Calculations with r2SCAN in VASP supplied the density and volume per atom shown for the 8 crystals of two elements in this table. Unlike the other columns, the mean atomic mass comes from the formula alone and not from the calculations.

| crystal | structure | density (g/cm³) | mean atomic mass (u) | volume per atom (Å³) |
|---|---|---|---|---|
| IrBi2 | P2_1/c | 13.4 | 203.39 | 25.116 |
| InAu | P-3m1 | 11.0 | 155.89 | 23.590 |
| Hf3Ge2 | P4/mbm | 12.1 | 136.15 | 18.655 |
| LuAg2 | I4/mmm | 10.7 | 130.24 | 20.123 |
| Rb2S3 | Cmc2_1 | 2.9 | 53.42 | 30.666 |
| Sn3C5 | P-43m | 6.7 | 52.02 | 12.981 |
| InP3 | R-3m | 4.2 | 51.94 | 20.389 |
| AlGa | Pnma | 4.5 | 48.35 | 17.791 |

- The density ranges from 2.9 g/cm³ for Rb2S3 to 13.4 g/cm³ for IrBi2.
- Sorting the table by mean atomic mass shows the density changing in the same direction in most cases, if not in all.
- Not every pair follows it, however. For Rb2S3 the mean atomic mass is 53.42 u and for AlGa it is 48.35 u, so Rb2S3 has the higher mean atomic mass, but its density of 2.9 g/cm³ is lower than the 4.5 g/cm³ found for AlGa.
- Since density is mean atomic mass over volume per atom, the larger volume per atom of Rb2S3, 30.666 Å³ compared with 17.791 Å³ in AlGa, outweighs its heavier atoms and makes it the less dense crystal.